**Comparing crystals that contain barium by maximum zone-centre phonon frequency without LO shift and formation energy**

For 10 crystals that contain barium we calculated the maximum zone-centre phonon frequency without LO shift and formation energy with MACE-MPA-0 in MACE, and the results are in the table below.

| crystal | structure | max. phonon at Γ, no LO shift (cm⁻¹) | formation energy (eV/atom) |
|---|---|---|---|
| Ba3FeN3 | P6_3/m | 665.4 | -0.60 |
| BaCdPt | P-6m2 | 133.5 | -0.57 |
| Ba3HfNb2O9 | P4/mmm | 645.5 | -3.11 |
| BaSrTa2O6 | Amm2 | 507.1 | -2.81 |
| Ba4MgZr5O15 | Cmmm | 818.9 | -3.22 |
| Ba3Ti2NbO9 | Cmmm | 512.7 | -3.13 |
| BaSrZr2O6 | Pm | 746.7 | -3.37 |
| Ba2TaBiS6 | Fm-3m | 399.5 | -1.19 |
| Ba2MgI2Cl4 | I4/mmm | 331.8 | -2.13 |
| BaLaBiH8 | C2 | 1187.1 | -0.17 |

The formation energy and the maximum zone-centre phonon frequency without LO shift show no obvious trend against each other in this set.